### Results for crystals of space group Pmm2: band gap, formation energy, lattice parameter c and density

For 8 crystals of space group Pmm2 I calculated the band gap, formation energy, lattice parameter c and density with PW91, using VASP, and the following table sets out the results.

```
crystal     band gap (eV)  formation energy (eV/atom)  c (Å)  density (g/cm³)
AlGa3SbP3            0.47                       −0.38   5.66            4.096
AlTlAsP              0.00                       −0.19   5.94            5.437
ZrTiPb2O6            2.33                       −2.49   4.42            7.561
AlGa3SbAs3           0.15                       −0.33   5.84            4.812
TiSnPb2O6            1.92                       −1.92   4.26            8.170
YAlAsP               0.58                       −0.72   6.24            3.402
HfTiPb2O6            2.33                       −2.53   4.28            8.806
AlInAsP              0.88                       −0.40   5.85            4.143
```

If we sort the table by density, YAlAsP comes at one end with 3.402 g/cm³ and HfTiPb2O6 at the other with 8.806 g/cm³. As a rough rule, the larger the lattice parameter c, the lower the density, with some exceptions. Compare AlTlAsP and AlGa3SbP3. The lattice parameter c is 5.94 Å for AlTlAsP and 5.66 Å for AlGa3SbP3, the density 5.437 g/cm³ and 4.096 g/cm³. Here the crystal with the larger lattice parameter c has the higher density, contrary to the trend. If I average the density over the 3 crystals that contain lead, I get 8.179 g/cm³. For the rest the mean is 4.378 g/cm³.

I expect the volumes from PW91 to be slightly too large, and the densities correspondingly slightly too low.